Calculated minimum direct gaps for crystals that contain oxygen

Below are the calculated minimum direct gaps of 12 crystals that contain oxygen. The calculations used PBE+D3(BJ) as implemented in Quantum ESPRESSO 7.5. The calculations start from structures that had previously been relaxed with PBE. The mean atomic mass is not a result of the calculations, but follows directly from the chemical formula.

```
crystal  structure  minimum direct gap (eV)  mean atomic mass (u)
In2O3         C2/m                    0.796                 55.53
MgZnO2       P-6m2                    1.941                 30.42
GeSnO4          Cc                    2.745                 42.56
AlBi3O6         R3                    2.546                 74.99
Cu2O         Pn-3m                    0.490                 47.70
GaInO3        R-3c                    1.245                 46.51
NaAlO2        R-3m                    4.773                 20.49
SnO2         I-42d                    2.301                 50.24
GeSnO4        Cmmm                    0.584                 42.56
SiO2            C2                    5.653                 20.03
MgO      rock salt                    4.485                 20.15
Li3NO4        Pnma                    5.395                 12.35
```

Among these crystals, SiO2 has the largest minimum direct gap, 5.653 eV, and Cu2O has the smallest, 0.490 eV. On the whole, mean atomic mass and minimum direct gap move in opposite directions here: where the mean atomic mass is higher, the minimum direct gap is mostly smaller. The comparison of AlBi3O6 with GeSnO4 (Cmmm) runs against the tendency: the mean atomic mass of AlBi3O6 is higher (74.99 u against 42.56 u), whereas its minimum direct gap is larger (2.546 eV against 0.584 eV).